## Crystals of space group P4/mmm and their calculated band gap, maximum zone-centre phonon frequency without LO shift, effective electron mass and minimum optical phonon frequency

The table below lists the band gap, maximum zone-centre phonon frequency without LO shift, effective electron mass and minimum optical phonon frequency of 8 crystals of space group P4/mmm, all calculated with PBE in VASP 6.6.1.

| crystal | band gap (eV) | max. phonon at Γ, no LO shift (cm⁻¹) | electron mass (mₑ) | min. optical phonon at Γ (cm⁻¹) |
|---|---|---|---|---|
| KScSn2O6 | 1.216 | 791 | 0.21 | −263 |
| Ca2ZrSnO6 | 2.539 | 789 | 0.32 | −150 |
| Sr2Hf3PbO9 | 3.086 | 767 | 0.83 | −80 |
| LiZr2SbO6 | 1.469 | 761 | 0.45 | −246 |
| LiZr2BiO6 | 1.843 | 752 | 0.46 | −232 |
| KZr2BiO6 | 2.012 | 742 | 0.45 | −159 |
| CsNaF2 | 3.950 | 242 | 0.54 | −164 |
| CsTlIBr | 2.836 | 87 | 0.49 | −44 |

- On the whole, the band gap is larger where the effective electron mass is larger, although this is a tendency and not a strict rule.
- One exception: LiZr2BiO6 has a larger effective electron mass than Ca2ZrSnO6 (0.46 mₑ against 0.32 mₑ), while its band gap is smaller (1.843 eV against 2.539 eV).
- Of all the crystals in the table, Sr2Hf3PbO9 has the largest effective electron mass, 0.83 mₑ, and KScSn2O6 the smallest, 0.21 mₑ.

A negative phonon frequency in a table like this one is the usual way of writing an imaginary frequency. Such a frequency indicates that the structure is unstable in the form in which it was computed.